Below we give the density, lattice parameter a and band gap for 7 crystals of space group P4/mmm that contain oxygen, as calculated with PW91 in VASP.

```
crystal,density (g/cm³),a (Å),band gap (eV)
CaCoO2,4.680,3.786,0.0
K2NbSbO6,4.970,4.025,0.3
SrFeO2,5.202,3.425,0.0
Sr2TiNbO6,5.261,4.024,0.0
Sr2NbGaO6,5.546,4.012,0.7
ZrPbSeO2,7.049,4.179,1.0
LaLu2YO6,7.548,4.201,2.1
```

LaLu2YO6 has the highest density in the table (7.548 g/cm³), and CaCoO2 has the lowest density (4.680 g/cm³). The band gap and the density follow a common trend: where the band gap is larger, the density is usually higher too. Compared with Sr2TiNbO6, K2NbSbO6 has a larger band gap (0.3 eV against 0.0 eV), yet a lower density (4.970 g/cm³ against 5.261 g/cm³), contrary to the trend.

With PW91, band gaps typically come out smaller than in experiment.